## Calculated mean nearest-neighbour distance and layer spacing of sheets that contain gallium

Using GPAW 26.7.0 with PBE+D3(BJ), I obtained mean nearest-neighbour distance and layer spacing for 15 sheets that contain gallium. These are listed in the table.

```
crystal                        form  mean nearest-neighbour distance (Å)  layer spacing (Å)
GaSbTeSe2                  3 layers                               2.7584              9.420
GaInSeS        parallel, Se over Ga                               2.5131              8.086
Ga2SeS       turned 180°, S over Ga                               2.4193              7.888
GaInSe2        parallel, Se over Se                               2.5705              8.856
GaIn3Se3S                  2 layers                               2.5451              8.191
GaSe                       4 layers                               2.4675              7.937
Ga3Te2Se                   2 layers                               2.5250              7.292
GaCuSb2Se5                 2 layers                               2.6913             15.369
Ga3TeSe2                   2 layers                               2.4957              8.125
GaInS2          parallel, S over Ga                               2.4466              7.924
Ga4SeS3                    3 layers                               2.3763              7.783
Ga6TeSe5                   2 layers                               2.4821              8.046
GaIn3Te4                   2 layers                               2.7318              8.591
GaTe        turned 180°, Te over Ga                               2.5643              8.366
GaIn5Se6                   2 layers                               2.6085              8.277
```

The mean nearest-neighbour distance and the layer spacing tend to rise together: a larger mean nearest-neighbour distance usually comes with a larger layer spacing. An exception is Ga3Te2Se: its mean nearest-neighbour distance (2.5250 Å) is larger than that of GaSe (2.4675 Å), yet its layer spacing (7.292 Å) is smaller than that of GaSe (7.937 Å). The largest value of layer spacing in this set, 15.369 Å, is that of GaCuSb2Se5. The smallest, 7.292 Å, is that of Ga3Te2Se.